# Calculated density of states near the Fermi level, surface energy and mean nearest-neighbour distance of films with (11-20) faces

Below are LDA values of density of states near the Fermi level, surface energy and mean nearest-neighbour distance for 10 films with (11-20) faces, all calculated with Quantum ESPRESSO.

```
crystal         crystal structure    film  DOS within 0.2 eV of the Fermi level (states/eV per atom)  surface energy (J/m²)  mean nearest-neighbour distance (Å)
HfTaN2(11-20)               P-6m2   6.0 Å                                                       0.43                    2.9                                2.072
Ti2CN(11-20)                 R-3m   6.0 Å                                                       0.55                    3.7                                1.985
CoPdO2(11-20)                R-3m   4.2 Å                                                       0.84                    2.1                                1.840
TaNbC2(11-20)                R-3m   6.2 Å                                                       0.40                    3.7                                2.102
TiVCN(11-20)                  R3m   5.8 Å                                                       0.57                    3.4                                1.937
AgAu2Sn(11-20)              P-6m2   8.3 Å                                                       0.30                    0.7                                2.707
Ti3NbN4(11-20)               R-3m   4.5 Å                                                       0.64                    3.2                                2.036
Nb2N(11-20)                 P-31m  10.5 Å                                                       0.63                    3.4                                2.098
TiWCN(11-20)                 P3m1   4.3 Å                                                       0.65                    3.6                                2.013
Cu2Au(11-20)            CdI2 type   6.8 Å                                                       0.28                    1.6                                2.443
```

Values of density of states near the Fermi level range from 0.28 states/eV per atom for Cu2Au(11-20) to 0.84 states/eV per atom for CoPdO2(11-20). Across the table, a higher density of states near the Fermi level generally occurs with a smaller mean nearest-neighbour distance. Exceptions exist. One is Ti3NbN4(11-20), whose density of states near the Fermi level of 0.64 states/eV per atom is higher than the 0.55 states/eV per atom of Ti2CN(11-20), while its mean nearest-neighbour distance of 2.036 Å is larger than the 1.985 Å of Ti2CN(11-20).